What follows is a table of 11 hydrogen interstitials with their density of states near the Fermi level and maximum shift of a host atom. None of the values is measured. All were calculated at the PBE level using VASP.

```
crystal,crystal structure,defect,DOS within 0.4 eV of the Fermi level (states/eV per atom),max. shift of a host atom (Å)
ZrTiN2,P4/mmm,"H interstitial, cell of 33 atoms",0.414,0.197
TaW3Si8,C2/m,"H interstitial, cell of 37 atoms",0.191,0.130
In,fcc,"H interstitial, cell of 28 atoms",0.457,0.124
YGa5Co,P4/mmm,"H interstitial, cell of 29 atoms",0.346,0.139
LaZn2,cubic Laves,"H interstitial, cell of 25 atoms",0.610,0.189
ZrN,NiAs type,"H interstitial, cell of 37 atoms",0.259,0.046
WMo3N4,P-6m2,"H interstitial, cell of 33 atoms",0.403,0.088
Si11C,Pm,"H interstitial, cell of 25 atoms",0.111,0.967
InMo6As,Pm-3,"H interstitial, cell of 33 atoms",0.545,0.104
HfTi2CN2,I4/mmm,"H interstitial, cell of 31 atoms",0.357,0.221
GaIn2Te3,P-3m1,"H interstitial, cell of 25 atoms",0.413,0.741
```

In this set, the maximum shift of a host atom does not follow the density of states near the Fermi level in any recognisable way. Grouping by whether they contain indium, we find a mean density of states near the Fermi level of 0.472 states/eV per atom for the 3 that do and 0.336 states/eV per atom for those that do not. The density of states near the Fermi level spans from 0.111 states/eV per atom for the H interstitial in Si11C up to 0.610 states/eV per atom for the H interstitial in LaZn2.